Below are the maximum atomic spin moment and maximum gap near the Fermi level of 15 point defects in crystals that contain oxygen. Every value was computed with LDA using GPAW. Structures were not relaxed in these runs but taken from a prior relaxation with PBEsol.

| crystal | crystal structure | defect | max. spin moment of an atom (μB) | max. gap near the Fermi level (eV) |
|---|---|---|---|---|
| Ti3GeO8 | C222 | 12.5% N | 0.23 | 1.43 |
| Sr2HfTiO6 | I4/m | 8.33% N | 0.24 | 1.93 |
| Zr2HfTiO8 | I-4 | Zr vacancy (4-fold site), cell of 23 atoms | 0.29 | 3.00 |
| CaH2CClO3 | C2/m | Li interstitial, cell of 33 atoms | 0.10 | 3.15 |
| AlGa2InO6 | R3 | Pb-doped, cell of 40 atoms | 0.20 | 1.40 |
| Al2O3 | C2/m | 8.33% N | 0.28 | 3.14 |
| Ca3P2O8 | R-3m | 25% Si | 0.15 | 5.35 |
| BaSrTi2O6 | I4mm | 16.7% N | 0.26 | 0.48 |
| MgZnSiO4 | I2_12_12_1 | Zn vacancy, cell of 27 atoms | 0.17 | 3.58 |
| BaGaBH2O3 | P6_3/m | 25% Ge | 0.13 | 1.53 |
| SiGeO4 | Pmn2_1 | 12.5% N | 0.30 | 1.63 |
| Li7NbO6 | R3 | Pb-doped, cell of 28 atoms | 0.52 | 2.43 |
| Ba4Ta2O9 | P6_3/m | Ba vacancy (site 1 of 3), cell of 29 atoms | 0.28 | 3.79 |
| LaAlO3 | Cmcm | Al vacancy (site 2 of 2), cell of 29 atoms | 0.40 | 4.00 |
| SiO2 | P1 | P-doped, cell of 24 atoms | 0.31 | 2.83 |

There is no clear trend linking the maximum gap near the Fermi level to the maximum atomic spin moment in this set. The maximum atomic spin moment ranges from 0.10 μB for the Li interstitial in CaH2CClO3 up to 0.52 μB for Pb-doped Li7NbO6.